Using VASP 6.6.1 with PBEsol, we computed the distance to the site's neighbours and change in volume per atom of 9 point defects in crystals that contain iridium. The table summarizes the results.

\begin{tabular}{lrrrr}
\hline
crystal & crystal structure & defect & mean distance to neighbours (Å) & change in volume (\%) \\
\hline
Lu2AgIrBi2 & R3m & Zn-doped, cell of 24 atoms & 2.9109 & 0.0 \\
IrSi & P2\_13 & Pd-doped, cell of 32 atoms & 2.7353 & 0.2 \\
PdIr5 & P-3m1 & 25\% Pt & 2.7284 & 0.1 \\
PdPtIr2Si4 & Pm & 12.5\% In & 2.7220 & 3.6 \\
Ir5Ru3 & Amm2 & 8.33\% Cu & 2.6945 & -0.3 \\
IrRu3 & P-3m1 & 25\% Fe & 2.6178 & -1.5 \\
Ti3IrSi4 & Pm & 6.25\% Ge & 2.6122 & 0.6 \\
NiIrAs & P4/nmm & 12.5\% Cu & 2.5931 & 0.7 \\
TiIrO4 & Cmmm & Rh-doped, cell of 24 atoms & 1.9761 & -0.5 \\
\hline
\end{tabular}

Comparing distance to the site's neighbours with change in volume per atom across the table reveals no clear pattern. Mean change in volume per atom: 1.5 % for the 3 crystals that contain silicon, -0.2 % for the others. With almost equal distances to the site's neighbours, 2.7220 Å for PdPtIr2Si4 with 12.5% In and 2.6945 Å for Ir5Ru3 with 8.33% Cu, the two still differ clearly in change in volume per atom: 3.6 % against -0.3 %. Of all entries, PdPtIr2Si4 with 12.5% In has the largest change in volume per atom, at 3.6 %, and IrRu3 with 25% Fe the smallest, at -1.5 %.